**Calculated band gap and transverse speed of sound of crystals of space group Cm**

The band gap and transverse speed of sound of 11 crystals of space group Cm in this table come from PBEsol calculations in the unnamed code.

```
crystal      band gap (eV)  transverse speed of sound (km/s)
Zr3HfSi8               0.0                               4.2
HgCdSe2                0.0                               1.5
ScAlInBP4              0.0                               3.1
Al2Ga2Sb3As            0.3                               2.6
MgZn3Cd2O6             0.5                               2.3
Cd6SeS5                0.9                               1.9
Sc3AlGaInN6            1.3                               4.8
Ga4AsP3                1.3                               3.4
Ga7AsP6                1.4                               3.4
Al4GaInN6              2.3                               4.7
CaMg3Se4               2.4                               1.5
```

Here the band gap says little about the transverse speed of sound. Among the 3 crystals that contain selenium, the mean transverse speed of sound is 1.6 km/s. Among the others it is 3.6 km/s.